## Longitudinal speed of sound, Debye temperature and Young's modulus of crystals that contain sulfur

For 7 crystals that contain sulfur, the table reports the longitudinal speed of sound, Debye temperature and Young's modulus. These are calculated values: VASP 6.6.1 was used with rev-vdW-DF2 throughout.

| crystal | structure | longitudinal speed of sound (km/s) | elastic Debye temperature (K) | Young's modulus (GPa) |
|---|---|---|---|---|
| GeSnTeS | R3m | 3.6 | 233.52 | 60.62 |
| PbS | NiAs type | 3.5 | 207.17 | 66.84 |
| ZnS | P6_222 | 5.4 | 376.37 | 102.26 |
| SnS | Pnma | 3.4 | 229.15 | 51.27 |
| Ga2SeS | Cm | 3.3 | 225.13 | 41.75 |
| WS2 | Pa-3 | 5.4 | 353.58 | 158.85 |
| Cu2C2SN2O | Pm | 2.6 | 173.67 | 13.61 |

Crystals with a higher Young's modulus mostly have a higher longitudinal speed of sound as well, though not in every case. PbS and GeSnTeS go against this tendency. The Young's modulus of PbS (66.84 GPa) is higher than that of GeSnTeS (60.62 GPa), yet its longitudinal speed of sound (3.5 km/s) is lower than the longitudinal speed of sound of GeSnTeS (3.6 km/s).